**Calculated volume per atom, maximum zone-centre phonon frequency without LO shift and density of crystals that contain nitrogen**

Calculations with PET-OMat-S in UPET 0.3.1 yield the volume per atom, maximum zone-centre phonon frequency without LO shift and density of 14 crystals that contain nitrogen, which the table collects.

```
crystal,volume per atom (Å³),"max. phonon at Γ, no LO shift (cm⁻¹)",density (g/cm³)
Sc3AlN (Pm-3m),17.255,496.42,3.38
HfSiN2 (P4/mmm),11.248,498.43,8.66
NbMoN2 (R-3m),10.568,517.94,8.52
NbN (WC type),11.109,530.22,7.99
ZrHfMoN3 (P-3m1),11.289,558.46,9.99
ZrNbMo2N4 (P2/m),10.884,565.22,8.24
Y2Sc3N5 (R-3m),12.797,594.42,4.97
Au4N3Cl3 (C2),19.856,617.85,7.83
Ga3InN4 (P-43m),12.772,630.10,6.18
TaAlN (P4/nmm),13.407,635.39,9.16
Al3PN2 (Imm2),13.329,639.38,2.91
VMo2N3 (P-6),10.305,647.22,7.65
Sc5AlN6 (P31m),13.057,650.59,3.56
Ta2CrCN2 (P-6m2),10.286,704.40,12.21
```

In this table, the volume per atom and the maximum zone-centre phonon frequency without LO shift are not related in any clear way. The highest maximum zone-centre phonon frequency without LO shift in the table belongs to Ta2CrCN2, the lowest maximum zone-centre phonon frequency without LO shift to Sc3AlN. A mean maximum zone-centre phonon frequency without LO shift of 537.79 cm⁻¹ is found for the 3 crystals that contain niobium, compared with 606.61 cm⁻¹ for the rest.